This table gives calculated work function, surface energy, density of states near the Fermi level and mean nearest-neighbour distance for 12 films with (100) faces. The calculations used PBEsol and were run in the unnamed code.

| crystal | crystal structure | film | work function (eV) | surface energy (J/m²) | DOS within 0.2 eV of the Fermi level (states/eV per atom) | mean nearest-neighbour distance (Å) |
|---|---|---|---|---|---|---|
| NbPSe(100) | Immm | 6.9 Å | 4.8 | 1.4 | 0.61 | 2.4398 |
| Sr2FeClO3(100) | P4/nmm | 9.7 Å | 3.3 | 0.8 | 0.22 | 2.2301 |
| PdPtSn8(100) | C222 | 9.6 Å | 4.3 | 0.9 | 0.43 | 2.6858 |
| HfNi2Si2(100) | I4/mmm | 7.4 Å | 4.7 | 2.5 | 0.82 | 2.3344 |
| HfNiSi2(100) | Pmn2_1 | 3.8 Å | 4.5 | 1.7 | 0.42 | 2.3855 |
| NiRhAs(100) | P4/nmm | 12.4 Å | 4.9 | 1.8 | 0.45 | 2.3455 |
| WP2(100) | C2/m | 11.1 Å | 4.7 | 1.8 | 0.43 | 2.4019 |
| Hf2In5(100) | P4/mbm | 10.2 Å | 3.8 | 1.3 | 0.73 | 2.9471 |
| ZrCoBC(100) | P4/nmm | 5.0 Å | 4.4 | 3.2 | 0.73 | 1.8087 |
| VIr3(100) | I4/mmm | 9.5 Å | 5.1 | 3.5 | 1.05 | 2.5831 |
| VO2(100) | Pnma | 13.9 Å | 5.7 | 0.5 | 0.40 | 1.8228 |
| BaAl4(100) | I4/mmm | 6.8 Å | 3.7 | 0.9 | 0.64 | 2.8442 |

At 3.5 J/m², VIr3(100) has the highest surface energy in the table, and VO2(100), at 0.5 J/m², has the lowest. There is a general tendency for the density of states near the Fermi level to be higher when the surface energy is higher. Against this tendency, the density of states near the Fermi level of HfNiSi2(100) is lower than that of BaAl4(100), 0.42 states/eV per atom as opposed to 0.64 states/eV per atom, even though HfNiSi2(100) has the higher surface energy of the two (1.7 J/m² as opposed to 0.9 J/m²). NiRhAs(100) likewise departs from the trend. Its surface energy (1.8 J/m²) is higher than that of Hf2In5(100) (1.3 J/m²), while its density of states near the Fermi level, at 0.45 states/eV per atom, is lower than the 0.73 states/eV per atom of Hf2In5(100).